**Elastic constant C13 and Young's modulus in a set of crystals of three elements**

I used the unnamed code with LDA to calculate the elastic constant C13 and Young's modulus of 11 crystals of three elements, and the table lists the results.

| crystal | C13 (GPa) | Young's modulus (GPa) |
|---|---|---|
| Mn2FeNi (P4/mmm) | 229.85 | 459.98 |
| MgSiO3 (R-3) | 88.28 | 332.16 |
| ScInO3 (R-3) | 128.65 | 201.39 |
| YScO3 (R-3) | 113.57 | 191.16 |
| LiNiCu2 (P4/mmm) | 134.42 | 141.13 |
| Li2BrCl (R-3m) | 19.96 | 59.07 |
| NaNO3 (R-3c) | 27.27 | 45.07 |
| CuSnO2 (P4mm) | 24.01 | 40.09 |
| InPS4 (I-4) | 25.69 | 36.59 |
| BiPS4 (I-4) | 30.12 | 25.15 |
| Na2MgCd (P6_3/mmc) | 13.89 | 17.90 |

The table shows a general trend of higher Young's moduli in crystals with higher elastic constants C13. Compared with Li2BrCl, BiPS4 has a higher elastic constant C13, 30.12 GPa against 19.96 GPa. Its Young's modulus, however, is lower: 25.15 GPa for BiPS4 and 59.07 GPa for Li2BrCl. Mn2FeNi has the highest Young's modulus in the table, at 459.98 GPa, while Na2MgCd has the lowest, at 17.90 GPa.